Calculated Poisson's ratio, density, band gap and volume per atom of crystals that contain fluorine

This table collects 6 crystals that contain fluorine together with their Poisson's ratio, density, band gap and volume per atom. The values come from calculations with WC, run in ABINIT.

\begin{tabular}{lrrrrr}
\hline
crystal & structure & Poisson's ratio & density (g/cm³) & band gap (eV) & volume per atom (Å³) \\
\hline
KMgF3 & cubic perovskite & 0.23 & 3.128 & 7.12 & 12.8 \\
CaF2 & fluorite & 0.29 & 3.264 & 7.38 & 13.2 \\
RbMgF3 & cubic perovskite & 0.24 & 4.109 & 7.11 & 13.5 \\
CsMgF3 & cubic perovskite & 0.26 & 4.841 & 6.86 & 14.7 \\
BaF2 & fluorite & 0.31 & 4.992 & 6.93 & 19.4 \\
MgAgF3 & cubic perovskite & 0.30 & 5.224 & 1.90 & 12.0 \\
\hline
\end{tabular}

Of all the crystals in the table, BaF2 has the highest Poisson's ratio, 0.31, and KMgF3 has the lowest, 0.23. There is a tendency here: a higher density usually goes along with a higher Poisson's ratio. The trend is not followed by RbMgF3 and CaF2. The density of RbMgF3 is higher (4.109 g/cm³, against 3.264 g/cm³ for CaF2), while the Poisson's ratio of RbMgF3, at 0.24, is lower than the 0.29 of CaF2. In the series KMgF3 0.23, RbMgF3 0.24, CsMgF3 0.26, one element moves down its group step by step, and the Poisson's ratio increases with each step.

Keep in mind that band gaps calculated with WC are usually smaller than measured ones.